**Table of outward shift of the neighbours, gap between filled and empty levels and maximum shift of a host atom for sulfur vacancies**

This entry lists 9 sulfur vacancies together with their outward shift of the neighbours, gap between filled and empty levels and maximum shift of a host atom, which I obtained from PBE+D3(BJ) calculations in VASP 6.6.1.

\begin{tabular}{lrrrrr}
\hline
crystal & crystal structure & defect & mean outward shift of neighbours (Å) & gap between filled and empty levels (eV) & max. shift of a host atom (Å) \\
\hline
TiSn2Se5S & P3m1 & S vacancy, cell of 35 atoms & 0.008 & 0.161 & 0.689 \\
GeSnSe3S & P3m1 & S vacancy, cell of 23 atoms & 0.007 & 0.000 & 0.667 \\
Hf2Sn2Se5S3 & Pm & S vacancy (site 2 of 3), cell of 23 atoms & 0.071 & 0.000 & 0.487 \\
GeSnSeS3 & P3m1 & S vacancy (site 1 of 3), cell of 23 atoms & 0.109 & 0.000 & 0.452 \\
Sb4SeS5 & Cm & S vacancy (site 2 of 5), cell of 29 atoms & -0.114 & 0.225 & 0.285 \\
W2MoTeS5 & Cm & S vacancy (site 1 of 5), cell of 26 atoms & -0.019 & 0.310 & 0.079 \\
W2SeS3 & Pmn2\_1 & S vacancy (site 2 of 3), cell of 23 atoms & -0.042 & 0.293 & 0.064 \\
Mo4SeS7 & Pm & S vacancy (site 3 of 7), cell of 23 atoms & -0.028 & 0.156 & 0.058 \\
MoS2 & P6\_3/mmc & S vacancy, cell of 23 atoms & -0.028 & 0.231 & 0.039 \\
\hline
\end{tabular}

Mean gap between filled and empty levels: 0.040 eV over the 4 crystals that contain tin, 0.243 eV over the rest. On the whole, the outward shift of the neighbours is smaller where the gap between filled and empty levels is larger. The S vacancy in W2MoTeS5 does not fit this: its gap between filled and empty levels is larger than that of the S vacancy in Sb4SeS5 (0.310 eV against 0.225 eV), yet its outward shift of the neighbours is larger (−0.019 Å against −0.114 Å).